Elastic constant C13 and maximum zone-centre phonon frequency without LO shift for a set of crystals that contain lutetium

The following values of elastic constant C13 and maximum zone-centre phonon frequency without LO shift were computed for 10 crystals that contain lutetium. All calculations were performed with MACE-MPA-0 in MACE.

| crystal | C13 (GPa) | max. phonon at Γ, no LO shift (cm⁻¹) |
|---|---|---|
| Lu2BiP (R-3m) | 63 | 260.22 |
| LuAl5 (P6/mmm) | 51 | 380.88 |
| LuInN2 (P4/mmm) | 100 | 465.83 |
| Lu2YSc3O9 (P3m1) | 108 | 583.65 |
| CaLu2CrO6 (R-3) | 49 | 606.75 |
| LuTaPb2O6 (R3) | 79 | 707.88 |
| LuScAl2O6 (P-3m1) | 136 | 774.76 |
| LuScTa2O8 (I-4) | 62 | 782.95 |
| LuYAl2O6 (P4/mmm) | 111 | 807.47 |
| LuScAl2O6 (P3m1) | 23 | 820.00 |

The highest elastic constant C13 in the table is found for LuScAl2O6 (P-3m1), at 136 GPa, and the lowest elastic constant C13 for LuScAl2O6 (P3m1), at 23 GPa. For the crystals listed here, the maximum zone-centre phonon frequency without LO shift cannot be predicted from the elastic constant C13 in any clear way.

It should be kept in mind that such calculations cannot establish whether every crystal listed can be made. Some are known only on paper.